For 8 boron vacancies we calculated the gap between filled and empty levels and defect formation energy with r2SCAN in GPAW, and the results are gathered in the table below.

```
crystal  crystal structure                                     defect  gap between filled and empty levels (eV)  defect formation energy (eV)
InBO3                 R-3c                B vacancy, cell of 39 atoms                                      0.76                          11.2
B12AsP                 R3m  B vacancy (site 3 of 4), cell of 55 atoms                                      0.57                           5.1
Na3BN2              P2_1/c                B vacancy, cell of 23 atoms                                      0.16                           5.1
B6PN5                   R3  B vacancy (site 4 of 4), cell of 47 atoms                                      0.07                           5.0
B6P5N                   Cm  B vacancy (site 2 of 4), cell of 35 atoms                                      0.00                           3.5
B2AsP                P-4m2                B vacancy, cell of 31 atoms                                      0.00                           3.4
B                     R-3m  B vacancy (6-fold site), cell of 47 atoms                                      0.00                           4.6
GaB2As3               Imm2                B vacancy, cell of 29 atoms                                      0.00                           2.0
```

Sorting the table by defect formation energy shows the gap between filled and empty levels mostly rising with it, so crystals with a higher defect formation energy usually have a larger gap between filled and empty levels. Each defect is neutral, and its energy is computed for atoms exchanged with the pure elements.